## Table: mean nearest-neighbour distance, elastic constant C11, Young's modulus and elastic constant C12 for crystals with the zinc-blende structure

Runs with revPBE in SIESTA give the mean nearest-neighbour distance, elastic constant C11, Young's modulus and elastic constant C12 of 6 crystals with the zinc-blende structure shown below.

```
crystal  mean nearest-neighbour distance (Å)  C11 (GPa)  Young's modulus (GPa)  C12 (GPa)
ZnSe                                  2.5321       60.0                   50.3         36
ZnO                                   2.0121      155.1                  111.9        112
SiC                                   1.9082      385.2                  435.7        125
GaAs                                  2.5307       95.5                   96.3         39
InAs                                  2.7152       69.2                   62.8         36
SiGe                                  2.4580      132.4                  138.1         46
```

Sorting by elastic constant C12 roughly sorts by elastic constant C11 too: the higher the elastic constant C12, the higher the elastic constant C11, on the whole.